## Density, formation energy, mean nearest-neighbour distance and minimum direct gap across a set of crystals that contain carbon

We calculated the density, formation energy, mean nearest-neighbour distance and minimum direct gap of 12 crystals that contain carbon with LDA, using CP2K. The results are shown in the table below.

```
crystal          density (g/cm³)  formation energy (eV/atom)  mean nearest-neighbour distance (Å)  minimum direct gap (eV)
SnC (P6_3mc)                 7.1                        0.83                                 2.14                     2.28
GePbC2 (P-4m2)               9.0                        0.97                                 2.04                     1.95
Si2GeC (I-42d)               4.1                        0.12                                 2.03                     0.48
ZrSi5Ge2C4 (R3)              4.3                        0.06                                 1.98                     0.90
ZrSiC2 (P3m1)                4.6                       −0.02                                 1.96                     0.64
Si4SnC5 (I-4)                4.4                       −0.01                                 1.90                     2.12
Si5SnC6 (P31m)               4.2                       −0.04                                 1.89                     2.35
Ti2CO2 (I-4m2)               3.9                       −1.94                                 1.86                     0.70
CdCN2 (R-3m)                 5.0                       −0.08                                 1.51                     2.42
Si3CO8 (P3m1)                2.1                       −2.37                                 1.49                     5.33
CdCN2 (I-42d)                4.0                       −0.02                                 1.46                     2.84
SiC3O8 (C2)                  3.2                       −1.59                                 1.39                     6.74
```

The crystal with the highest formation energy is GePbC2 (0.97 eV/atom), and the one with the lowest formation energy is Si3CO8 (−2.37 eV/atom). As a rule, crystals with a higher formation energy also have a larger mean nearest-neighbour distance, though the rule does not hold in every case. One exception is given by CdCN2 (I-42d) and Ti2CO2, with values of formation energy of −0.02 eV/atom and −1.94 eV/atom and values of mean nearest-neighbour distance of 1.46 Å and 1.86 Å. Here the crystal with the higher formation energy, CdCN2 (I-42d), has the smaller mean nearest-neighbour distance. It helps to compare groups. Among the 3 crystals that contain oxygen, the formation energy averages −1.97 eV/atom, whereas the remaining crystals average 0.20 eV/atom.